Below are the density and volume per atom of 12 crystals that contain hafnium. The calculations used SevenNet-0 as implemented in SevenNet 0.13.0. The mean atomic mass is not a calculated result. It follows directly from the formula.

| crystal | density (g/cm³) | volume per atom (Å³) | mean atomic mass (u) |
|---|---|---|---|
| HfZn2SiO6 (P2_1/c) | 7.20 | 10.00 | 43.3 |
| HfTiTaO6 (Imm2) | 9.01 | 10.31 | 55.9 |
| Na6Li2HfO6 (P1) | 3.78 | 12.50 | 28.4 |
| HfMo2N3 (Immm) | 10.80 | 10.57 | 68.7 |
| HfVO4 (P-42_1m) | 6.99 | 11.62 | 48.9 |
| ZrHfTi6N8 (Amm2) | 6.75 | 10.28 | 41.8 |
| Zr2HfNb2O10 (R-3m) | 7.14 | 10.96 | 47.1 |
| HfTa2Nb4N7 (C2/m) | 10.78 | 11.11 | 72.1 |
| HfNbO4 (Pc) | 8.32 | 11.16 | 55.9 |
| HfSi2GeO8 (Pmmm) | 6.23 | 9.66 | 36.3 |
| BaCaHf2O6 (P4/mmm) | 7.31 | 14.32 | 63.0 |
| MgHf2Ti (Pmm2) | 8.48 | 21.00 | 107.3 |

- The density is highest for HfMo2N3, at 10.80 g/cm³, and lowest for Na6Li2HfO6, at 3.78 g/cm³.
- There is a tendency for the mean atomic mass to be higher when the density is higher.
- The tendency does not hold for HfZn2SiO6 and HfVO4. Although HfZn2SiO6 has a higher density (7.20 g/cm³ against 6.99 g/cm³), its mean atomic mass of 43.3 u is lower than the 48.9 u of HfVO4.
- HfMo2N3 and MgHf2Ti also go against the tendency. With 10.80 g/cm³, HfMo2N3 has a higher density than MgHf2Ti with 8.48 g/cm³. Its mean atomic mass is nevertheless lower: 68.7 u against 107.3 u.
- MgHf2Ti is less dense than HfMo2N3 even though its atoms are heavier. The reason is the room its atoms take up, with a volume per atom of 21.00 Å³ against 10.57 Å³.
- The 3 crystals that contain nitrogen have a mean density of 9.44 g/cm³, the others a mean of 7.16 g/cm³.
- HfNbO4 and MgHf2Ti share almost the same density (8.32 g/cm³ and 8.48 g/cm³). The mean atomic mass still differs clearly, 55.9 u for HfNbO4 against 107.3 u for MgHf2Ti.